Change in volume per atom and density of states near the Fermi level for a set of point defects in crystals that contain sodium

Calculations with PBEsol, performed in the unnamed code, yield the change in volume per atom and density of states near the Fermi level of the 10 point defects in crystals that contain sodium listed below.

| crystal | crystal structure | defect | change in volume (%) | DOS within 0.4 eV of the Fermi level (states/eV per atom) |
|---|---|---|---|---|
| Th3Na | Cu3Au type | K-doped, cell of 32 atoms | 0.87 | 1.464 |
| NaFe4Sb12 | Im-3 | Mn-doped, cell of 34 atoms | 0.69 | 0.693 |
| Na2TiCuS4 | P-6m2 | 6.25% Cl | 0.44 | 0.494 |
| NaTiO2 | R3m | Pb-doped, cell of 28 atoms | 8.34 | 0.435 |
| NaNiO2 | C2/m | 5.56% N | -0.40 | 0.319 |
| NaIn2TlC2 | P-6m2 | Pb-doped, cell of 24 atoms | -0.70 | 0.276 |
| NaAg2 | P6/mmm | Cd-doped, cell of 27 atoms | 0.75 | 0.266 |
| NaPt3B | P6/mmm | Ga-doped, cell of 30 atoms | 0.25 | 0.260 |
| NaSn2 | C2/m | In-doped, cell of 24 atoms | -0.59 | 0.212 |
| Ba2NaTa3O9 | P-3m1 | S-doped, cell of 30 atoms | 2.86 | 0.205 |

Within this table, the density of states near the Fermi level and the change in volume per atom show no clear relation. Averaged over the 3 crystals that contain oxygen, the change in volume per atom is 3.60 %, compared with 0.24 % for the others.